Crystals of space group P4/nmm that contain tellurium: longitudinal speed of sound and lattice parameter a

We calculated longitudinal speed of sound and lattice parameter a for 7 crystals of space group P4/nmm that contain tellurium with PBEsol, using the unnamed code, and put the results in the table below.

| crystal | longitudinal speed of sound (km/s) | a (Å) |
|---|---|---|
| BaCuTe2 | 3.121 | 4.82 |
| ThBiTe | 3.315 | 4.46 |
| ThInTe | 3.643 | 4.33 |
| ThSbTe | 3.675 | 4.38 |
| La2SbTe3 | 3.827 | 4.42 |
| ThAsTe | 3.912 | 4.25 |
| ThTeO | 4.317 | 4.10 |

Lattice parameter a and longitudinal speed of sound mostly pull in opposite directions in this table. It doesn't hold for La2SbTe3 compared with ThInTe. Its lattice parameter a is larger (4.42 Å against 4.33 Å), yet its longitudinal speed of sound, at 3.827 km/s, is higher than that of ThInTe, at 3.643 km/s. BaCuTe2 has the largest lattice parameter a here, 4.82 Å. At the other end is ThTeO, with 4.10 Å.